**Elastic constant C12 and density in crystals of space group Pm-3m, computed values**

Here you find calculated elastic constant C12 and density for 18 crystals of space group Pm-3m. The method is r2SCAN, and the program is GPAW 26.7.0. Note the difference: the mean atomic mass is not computed. It is fixed by the formula.

<table>
<tr><th>crystal</th><th>mean atomic mass (u)</th><th>C12 (GPa)</th><th>density (g/cm³)</th></tr>
<tr><td>SrB6</td><td>21.8</td><td>13.4</td><td>3.4</td></tr>
<tr><td>YB6</td><td>22.0</td><td>27.3</td><td>3.7</td></tr>
<tr><td>BaB6</td><td>28.9</td><td>28.2</td><td>4.3</td></tr>
<tr><td>CeB6</td><td>29.3</td><td>13.9</td><td>4.9</td></tr>
<tr><td>Ca3AsCl3</td><td>43.1</td><td>13.3</td><td>2.6</td></tr>
<tr><td>ZnNi3C</td><td>50.7</td><td>131.9</td><td>8.1</td></tr>
<tr><td>CdNi3C</td><td>60.1</td><td>139.0</td><td>8.9</td></tr>
<tr><td>Ca3AsBr3</td><td>62.1</td><td>12.5</td><td>3.5</td></tr>
<tr><td>Sc3TlC</td><td>70.3</td><td>42.2</td><td>6.2</td></tr>
<tr><td>As</td><td>74.9</td><td>39.0</td><td>6.3</td></tr>
<tr><td>Ca3AsI3</td><td>82.3</td><td>11.1</td><td>3.9</td></tr>
<tr><td>Sr3AsBr3</td><td>82.5</td><td>9.1</td><td>3.9</td></tr>
<tr><td>Sn4Se3S</td><td>93.0</td><td>15.3</td><td>5.8</td></tr>
<tr><td>Hf3TaC4</td><td>95.6</td><td>124.6</td><td>13.1</td></tr>
<tr><td>Y3TlC</td><td>96.6</td><td>32.4</td><td>6.8</td></tr>
<tr><td>Sn</td><td>118.7</td><td>18.5</td><td>6.9</td></tr>
<tr><td>Pb4Se3S</td><td>137.2</td><td>15.0</td><td>7.9</td></tr>
<tr><td>Lu3TlC</td><td>148.3</td><td>34.4</td><td>11.5</td></tr>
</table>

- Crystals with a higher density tend to have a higher elastic constant C12 as well.
- Take CeB6 and YB6. The density of CeB6 is higher (4.9 g/cm³ vs. 3.7 g/cm³), but its elastic constant C12 is lower (13.9 GPa vs. 27.3 GPa). This goes against the trend.
- CdNi3C has the highest elastic constant C12 in the table, with 139.0 GPa. Sr3AsBr3 has the lowest elastic constant C12, with 9.1 GPa.
- In the series Ca3AsCl3 13.3 GPa, Ca3AsBr3 12.5 GPa, Ca3AsI3 11.1 GPa, one element is replaced by the next one down its group. Each time, the elastic constant C12 decreases.